Crystals of space group P2_1/c: calculated formation energies

Below we give the formation energies for 7 crystals of space group P2_1/c, as calculated with PBE+D3(BJ) in GPAW. Unlike the other columns, the mean atomic mass is not a calculated result. It follows from the formula alone.

```
crystal  mean atomic mass (u)  formation energy (eV/atom)
As2S3                      49                     −0.2132
InTeI                     123                     −0.5312
As2Se3                     77                     −0.0881
As2O3                      40                     −1.1513
CuCl2                      45                     −0.5247
P2S3                       32                     −0.1466
BiSe                      144                     −0.1900
```

The table spans formation energy values between −1.1513 eV/atom, for As2O3, and −0.0881 eV/atom, for As2Se3. In this set, the formation energy does not follow the mean atomic mass in any evident way. The formation energy grows steadily through As2O3 −1.1513 eV/atom, As2S3 −0.2132 eV/atom, As2Se3 −0.0881 eV/atom, where a single element descends its group.